## Computed elastic constant C12 and elastic constant C44 for crystals of two elements

Below are 15 crystals of two elements, each with its elastic constant C12 and elastic constant C44 as calculated with PET-OMat-S in UPET.

```json
[
  {"crystal": "TaB2", "structure": "R-3m", "C12 (GPa)": 86, "C44 (GPa)": 226},
  {"crystal": "VB2", "structure": "P6/mmm", "C12 (GPa)": 117, "C44 (GPa)": 211},
  {"crystal": "AgMo3", "structure": "Cu3Au type", "C12 (GPa)": 180, "C44 (GPa)": 144},
  {"crystal": "CrSi2", "structure": "P6_422", "C12 (GPa)": 79, "C44 (GPa)": 135},
  {"crystal": "AlPt3", "structure": "Cu3Au type", "C12 (GPa)": 183, "C44 (GPa)": 103},
  {"crystal": "Cr2Al", "structure": "I4/mmm", "C12 (GPa)": 27, "C44 (GPa)": 96},
  {"crystal": "Co4Rh", "structure": "R-3m", "C12 (GPa)": 107, "C44 (GPa)": 87},
  {"crystal": "NiP2", "structure": "Pa-3", "C12 (GPa)": 59, "C44 (GPa)": 69},
  {"crystal": "Si3Ge5", "structure": "P-43m", "C12 (GPa)": 44, "C44 (GPa)": 62},
  {"crystal": "NiB", "structure": "CsCl type", "C12 (GPa)": 257, "C44 (GPa)": 60},
  {"crystal": "Al2Au", "structure": "CdI2 type", "C12 (GPa)": 65, "C44 (GPa)": 59},
  {"crystal": "La2O3", "structure": "P-3m1", "C12 (GPa)": 118, "C44 (GPa)": 55},
  {"crystal": "Al5Ni2", "structure": "R-3m", "C12 (GPa)": 90, "C44 (GPa)": 49},
  {"crystal": "NbRu", "structure": "P4/mmm", "C12 (GPa)": 187, "C44 (GPa)": 48},
  {"crystal": "Al2Sn", "structure": "P6_222", "C12 (GPa)": 52, "C44 (GPa)": 3}
]
```

Across these crystals, knowing the elastic constant C12 tells little about the elastic constant C44.